## Data for crystals of three elements: calculated mean nearest-neighbour distance, Young's modulus and Debye temperature

This table collects calculated mean nearest-neighbour distance, Young's modulus and Debye temperature for 10 crystals of three elements. The method throughout is SevenNet-0+D3(BJ), and the program is SevenNet. Unlike the other columns, the mean atomic mass was not calculated but simply taken from the formula.

```
crystal	structure	mean nearest-neighbour distance (Å)	Young's modulus (GPa)	mean atomic mass (u)	elastic Debye temperature (K)
TaNbN2	Imm2	2.2155	405.7	75	552
MgSiO3	C2/m	1.7037	199.7	20	758
AlInO3	R3	1.9528	198.4	38	540
TaBi3O7	P-1	2.1062	112.2	84	289
In2CdO4	spinel	2.2059	105.9	58	331
Ga2BP3	Pm	2.1269	89.2	41	376
SnSiO4	F-43m	1.6666	65.1	35	358
Ga2In3Sb5	C2	2.7162	33.3	109	155
ZnHg2Se3	C2	2.5182	30.6	117	138
In2BiAs	P-4m2	2.7384	25.2	128	124
```

- The Young's modulus and the Debye temperature tend to go together here. Where the Young's modulus is higher, the Debye temperature is mostly higher as well.
- TaBi3O7 and Ga2BP3 show an exception. The Young's modulus is higher for TaBi3O7 (112.2 GPa, against 89.2 GPa for Ga2BP3), yet the Debye temperature of TaBi3O7 is lower: 289 K against 376 K.
- Of the crystals listed, TaNbN2 has the highest Young's modulus, at 405.7 GPa, and In2BiAs has the lowest Young's modulus, at 25.2 GPa.